Calculated effective electron mass and formation energy of crystals of space group Amm2

The values below are calculated with r2SCAN in GPAW and cover the effective electron mass and formation energy of 15 crystals of space group Amm2.

\begin{tabular}{lrr}
\hline
crystal & electron mass (mₑ) & formation energy (eV/atom) \\
\hline
Ag5PS4Cl2 & 0.255 & -0.40 \\
NaLaHf2O6 & 0.779 & -3.49 \\
KLaHf2O6 & 0.656 & -3.54 \\
KHf2BiO6 & 1.132 & -2.88 \\
Al3GaSbAs3 & 0.091 & -0.47 \\
BaTi2PbO6 & 0.840 & -2.94 \\
SnP2H5CI3 & 0.330 & -0.01 \\
SrTi3Pb2O9 & 0.813 & -2.82 \\
HfPbO3 & 0.335 & -2.75 \\
Y2AlIn3N6 & 0.147 & -0.72 \\
MgZn2CdO4 & 0.231 & -1.77 \\
AlGa3Sb2As2 & 0.072 & -0.34 \\
Na2AlGaF8 & 0.624 & -3.25 \\
MgZn3O4 & 0.261 & -1.91 \\
Ba3HfTi2O9 & 0.955 & -3.46 \\
\hline
\end{tabular}

A larger effective electron mass largely goes together with a lower formation energy, though not for every pair of crystals. KHf2BiO6 departs from this trend: its effective electron mass is larger than that of KLaHf2O6 (1.132 mₑ against 0.656 mₑ), yet its formation energy is higher (-2.88 eV/atom against -3.54 eV/atom). Averaged over the 3 crystals that contain titanium, the effective electron mass is 0.869 mₑ, compared with 0.409 mₑ for the rest.